**Distance to the site's neighbours and change in volume per atom across point defects in crystals that contain molybdenum**

Listed here are 16 point defects in crystals that contain molybdenum together with their distance to the site's neighbours and change in volume per atom, each obtained from a PET-OMAD-S calculation in UPET.

| crystal | crystal structure | defect | mean distance to neighbours (Å) | change in volume (%) |
|---|---|---|---|---|
| NbMo3CN3 | P3m1 | Se-doped, cell of 32 atoms | 2.39 | 4.3 |
| TiMoN | Imma | S-doped, cell of 30 atoms | 2.28 | 3.2 |
| TaMoN2 | P-3m1 | 4.17% P | 2.35 | 2.4 |
| TiMo3N2 | Imm2 | 6.67% In | 2.32 | 1.9 |
| NbMoSiC | P3m1 | 25% B | 2.24 | 1.1 |
| Nb2MoN3 | P-6m2 | B-doped, cell of 24 atoms | 2.22 | 0.9 |
| WMo3Si4Ge4 | P4mm | As-doped, cell of 24 atoms | 2.68 | 0.8 |
| WMo3 | Immm | 6.67% Ta | 2.74 | 0.6 |
| Mo5Ge3 | I4/mcm | 16.7% As | 2.63 | 0.1 |
| Mo3Si | Pm-3n | 4.17% W | 2.83 | 0.1 |
| Ta3Mo3N4 | P4mm | 12.5% O | 2.20 | 0.1 |
| Nb2MoSi6 | C222 | 12.5% Ta | 2.67 | 0.0 |
| TiAl10Mo | P312 | Zn-doped, cell of 36 atoms | 2.79 | -0.1 |
| ZrHfMo4 | F-43m | Sc-doped, cell of 24 atoms | 3.14 | -0.2 |
| TaMoC2 | P-6m2 | N-doped, cell of 48 atoms | 2.22 | -0.2 |
| TiMoC | P3m1 | 25% O | 2.12 | -0.3 |

At 3.14 Å, the distance to the site's neighbours of Sc-doped ZrHfMo4 is the largest listed, whereas that of TiMoC with 25% O, at 2.12 Å, is the smallest. Within this table there is no discernible connection between the change in volume per atom and the distance to the site's neighbours.